On the minimum optical phonon frequency, formation energy and maximum zone-centre phonon frequency without LO shift of crystals of space group P-6m2 that contain sulfur

We consider here 6 crystals of space group P-6m2 that contain sulfur, whose minimum optical phonon frequency, formation energy and maximum zone-centre phonon frequency without LO shift were computed with MACE-MPA-0 in MACE and are listed in the table that follows.

```json
[
  {"crystal": "Ni2SeS", "min. optical phonon at Γ (cm⁻¹)": 69.33, "formation energy (eV/atom)": -0.2420, "max. phonon at Γ, no LO shift (cm⁻¹)": 214.2},
  {"crystal": "In6GeS", "min. optical phonon at Γ (cm⁻¹)": -47.83, "formation energy (eV/atom)": 0.0621, "max. phonon at Γ, no LO shift (cm⁻¹)": 247.9},
  {"crystal": "La2Se2S", "min. optical phonon at Γ (cm⁻¹)": -65.02, "formation energy (eV/atom)": -1.8437, "max. phonon at Γ, no LO shift (cm⁻¹)": 312.0},
  {"crystal": "Cu3SeS2", "min. optical phonon at Γ (cm⁻¹)": -33.93, "formation energy (eV/atom)": -0.1716, "max. phonon at Γ, no LO shift (cm⁻¹)": 321.9},
  {"crystal": "Y2Se2S", "min. optical phonon at Γ (cm⁻¹)": -51.22, "formation energy (eV/atom)": -1.7149, "max. phonon at Γ, no LO shift (cm⁻¹)": 365.3},
  {"crystal": "Sc2Se2S", "min. optical phonon at Γ (cm⁻¹)": -71.55, "formation energy (eV/atom)": -1.5269, "max. phonon at Γ, no LO shift (cm⁻¹)": 391.8}
]
```

No crystal in the table exceeds Sc2Se2S in maximum zone-centre phonon frequency without LO shift (391.8 cm⁻¹), and none falls below Ni2SeS (214.2 cm⁻¹). There is a general tendency for the minimum optical phonon frequency to be lower in those crystals whose maximum zone-centre phonon frequency without LO shift is higher.

Compare Cu3SeS2 with In6GeS: the maximum zone-centre phonon frequency without LO shift is higher for Cu3SeS2 (321.9 cm⁻¹, against 247.9 cm⁻¹), whereas the minimum optical phonon frequency is higher (-33.93 cm⁻¹, against -47.83 cm⁻¹). A steady fall in maximum zone-centre phonon frequency without LO shift is seen in the series Sc2Se2S 391.8 cm⁻¹, Y2Se2S 365.3 cm⁻¹, La2Se2S 312.0 cm⁻¹, where only one element changes, moving down its group.

In the table of phonon frequencies, a negative value denotes an imaginary frequency, which indicates that the structure is not stable in this form.